Computed values of formation energy, effective electron mass and effective hole mass for crystals of three elements

For 6 crystals of three elements, the formation energy, effective electron mass and effective hole mass were calculated with WC, using GPAW, and are given below.

<table>
<tr><th>crystal</th><th>structure</th><th>formation energy (eV/atom)</th><th>electron mass (mₑ)</th><th>hole mass (mₑ)</th></tr>
<tr><td>NbRhPb</td><td>half-Heusler</td><td>-0.180</td><td>0.2</td><td>0.433</td></tr>
<tr><td>SnSiO4</td><td>P-4m2</td><td>-1.795</td><td>0.2</td><td>1.432</td></tr>
<tr><td>MgAl2S4</td><td>spinel</td><td>-1.254</td><td>0.4</td><td>0.805</td></tr>
<tr><td>SiPb6O8</td><td>F-43m</td><td>-1.450</td><td>0.4</td><td>2.013</td></tr>
<tr><td>GaBN2</td><td>R3m</td><td>-0.475</td><td>0.4</td><td>0.559</td></tr>
<tr><td>TiSiO4</td><td>Cmmm</td><td>-2.853</td><td>0.8</td><td>1.796</td></tr>
</table>

The formation energy ranged from -2.853 eV/atom for TiSiO4 to -0.180 eV/atom for NbRhPb. In most cases, a higher formation energy went with a smaller effective hole mass. SiPb6O8 and SnSiO4 went against this. With a formation energy of -1.450 eV/atom, SiPb6O8 exceeded SnSiO4, at -1.795 eV/atom, yet the effective hole mass of SiPb6O8 was 2.013 mₑ and thus larger than the 1.432 mₑ of SnSiO4. A mean formation energy of -2.033 eV/atom was found for the 3 crystals that contain oxygen, compared with -0.636 eV/atom for the remaining ones.